We calculated formation energy, shear modulus and volume per atom for 9 crystals that contain arsenic with r2SCAN, using the unnamed plane-wave code. The table gives the results.

<table>
<tr><th>crystal</th><th>formation energy (eV/atom)</th><th>shear modulus (GPa)</th><th>volume per atom (Å³)</th></tr>
<tr><td>Y3Sc2InAs6 (P3m1)</td><td>-1.426</td><td>47.5</td><td>23.02</td></tr>
<tr><td>Ta2V2Si4As3P (I4mm)</td><td>-0.503</td><td>109.2</td><td>14.94</td></tr>
<tr><td>MoAs (NiAs type)</td><td>-0.237</td><td>122.0</td><td>16.17</td></tr>
<tr><td>ThAs (CsCl type)</td><td>-1.257</td><td>36.0</td><td>24.32</td></tr>
<tr><td>Sc6AsN5 (P31m)</td><td>-1.789</td><td>40.4</td><td>15.82</td></tr>
<tr><td>Sc2AsPO8 (I-4m2)</td><td>-2.820</td><td>80.5</td><td>11.02</td></tr>
<tr><td>Al2In2SbAs3 (Pm)</td><td>-0.419</td><td>33.4</td><td>27.12</td></tr>
<tr><td>AlGaAsP (I2_12_12_1)</td><td>-0.585</td><td>50.2</td><td>21.57</td></tr>
<tr><td>Ga3AsP2 (Imm2)</td><td>-0.499</td><td>54.4</td><td>21.04</td></tr>
</table>

Crystals with a higher shear modulus mostly have a smaller volume per atom. MoAs departs from this. Its shear modulus is higher than that of Sc2AsPO8 (122.0 GPa against 80.5 GPa), yet its volume per atom is larger (16.17 Å³ against 11.02 Å³). The shear modulus is highest for MoAs, at 122.0 GPa, and lowest for Al2In2SbAs3, at 33.4 GPa.